### Ionisation energy, electron affinity and band gap of films that contain silicon

Calculated values of the ionisation energy, electron affinity and band gap for 8 films that contain silicon are collected in the table. The calculations used PBE in ABINIT 10.8.3.

| crystal | crystal structure | film | ionisation energy (eV) | electron affinity (eV) | band gap (eV) |
|---|---|---|---|---|---|
| SiO2(100) | Pna2_1 | 5.1 Å | 8.41 | 2.783 | 5.625 |
| SiGe(110) | zinc blende | 9.9 Å, H-capped | 4.56 | 3.437 | 1.119 |
| Si2Ge(100) | I-4m2 | 7.9 Å, H-capped | 4.67 | 3.460 | 1.212 |
| Si2GeSn(11-20) | R3m | 8.2 Å, H-capped | 4.61 | 3.476 | 1.131 |
| Si5Sn(11-20) | P3m1 | 8.0 Å, H-capped | 4.71 | 3.507 | 1.204 |
| SiSn(100) | Pmma | 4.3 Å, H-capped | 4.17 | 3.889 | 0.282 |
| SiSe2(110) | I-42d | 6.3 Å | 6.11 | 4.292 | 1.821 |
| ZrSiO4(110) | F-43m | 8.8 Å | 5.88 | 4.968 | 0.908 |

For the ionisation energy, the extremes are SiO2(100) at 8.41 eV and SiSn(100) at 4.17 eV. In most cases, a crystal with a higher ionisation energy also has a larger band gap.

Against this tendency, ZrSiO4(110) has a higher ionisation energy than Si2Ge(100) (5.88 eV against 4.67 eV) and still a smaller band gap (0.908 eV against 1.212 eV). Splitting the table, the 3 crystals that contain tin give a mean ionisation energy of 4.50 eV and the remaining ones 5.93 eV.